## The volume per atom, density and density of states near the Fermi level of crystals that contain aluminium from calculation

We start with 12 crystals that contain aluminium. Their volume per atom, density and density of states near the Fermi level were calculated with PBEsol in CP2K 2026.2, and the table shows the results. Do not mistake the mean atomic mass for a computed property, because it comes straight from the formula of each crystal.

| crystal | structure | mean atomic mass (u) | volume per atom (Å³) | density (g/cm³) | DOS within 0.2 eV of the Fermi level (states/eV per atom) |
|---|---|---|---|---|---|
| AlAgRe2 | P4/mmm | 127 | 14.73 | 14.296 | 0.8 |
| TaAl | Cmmm | 104 | 16.46 | 10.488 | 0.3 |
| AlIn3BiAs3 | R3m | 101 | 29.83 | 5.604 | 0.1 |
| Al5NiCuPt2 | P3m1 | 72 | 16.35 | 7.305 | 0.5 |
| LiAl2Ir | Heusler | 63 | 13.57 | 7.745 | 0.4 |
| Al3Co2Ag | Cm | 51 | 13.23 | 6.413 | 0.5 |
| Al4Ni3Ag | Cmmm | 49 | 12.87 | 6.318 | 0.3 |
| VAlFe2 | Heusler | 47 | 11.29 | 6.973 | 0.1 |
| Al4CoNi3 | Pmmm | 43 | 11.69 | 6.088 | 0.5 |
| LiAl2Rh | Heusler | 41 | 13.60 | 4.999 | 0.4 |
| Al5CoCu | Cm | 37 | 14.27 | 4.278 | 0.4 |
| Ti2AlN | R3m | 34 | 12.96 | 4.380 | 0.5 |

A higher density and a higher mean atomic mass tend to go together in these crystals, even if not every crystal fits the pattern. One exception is worth pointing out: VAlFe2 has a higher density than AlIn3BiAs3 (6.973 g/cm³ against 5.604 g/cm³), but its mean atomic mass is lower, 47 u compared with 101 u. Even with heavier atoms, AlIn3BiAs3 ends up less dense than VAlFe2. Its volume per atom is 29.83 Å³, compared with 11.29 Å³ for VAlFe2. As density is the ratio of mean atomic mass to volume per atom, the larger volume of AlIn3BiAs3 explains the result.